Calculated volume per atom, formation energy and density for crystals that contain selenium

The volume per atom, formation energy and density tabulated here were calculated for 16 crystals that contain selenium. The calculations used r2SCAN and were run in GPAW. Unlike the other columns, the mean atomic mass is taken from the formula rather than from the calculations.

```
crystal	structure	volume per atom (Å³)	mean atomic mass (u)	formation energy (eV/atom)	density (g/cm³)
Pb4Te2SeS	P4/mmm	31.6	149	-0.53	7.86
HgCdSe2	R3m	29.3	118	-0.52	6.68
ZnCd3Se4	Pm	27.1	90	-0.77	5.50
Cd2Hg2SeS3	P3m1	26.7	100	-0.52	6.24
SrLi4Se2Br2	P4/mmm	25.7	48	-1.69	3.11
BiP3Te4Se2	Imm2	25.6	97	0.23	6.28
Zn2TeSe	P3m1	25.4	84	-0.68	5.51
InSe	NiAs type	25.2	97	-0.51	6.37
Zn2CdSe3	P3m1	24.5	80	-0.79	5.41
ZrTi3Se8	P-4m2	24.1	72	-1.17	4.97
CdCu2GeSe4	I-42m	23.2	79	-0.42	5.63
LiGa2CuSe4	I-4	22.6	66	-0.81	4.84
GeSe	rock salt	22.0	76	-0.14	5.71
B2Se3	P3_121	22.0	52	-0.04	3.90
Zn3SeS2	P6_3mc	20.5	57	-0.94	4.59
NiSe	NiAs type	15.2	69	-0.25	7.51
```

Crystals with a larger volume per atom tend, on the whole, to have a higher mean atomic mass as well. SrLi4Se2Br2 and CdCu2GeSe4 illustrate an exception: the volume per atom of SrLi4Se2Br2 (25.7 Å³) is larger than that of CdCu2GeSe4 (23.2 Å³), but the mean atomic mass of SrLi4Se2Br2 (48 u) is lower than that of CdCu2GeSe4 (79 u).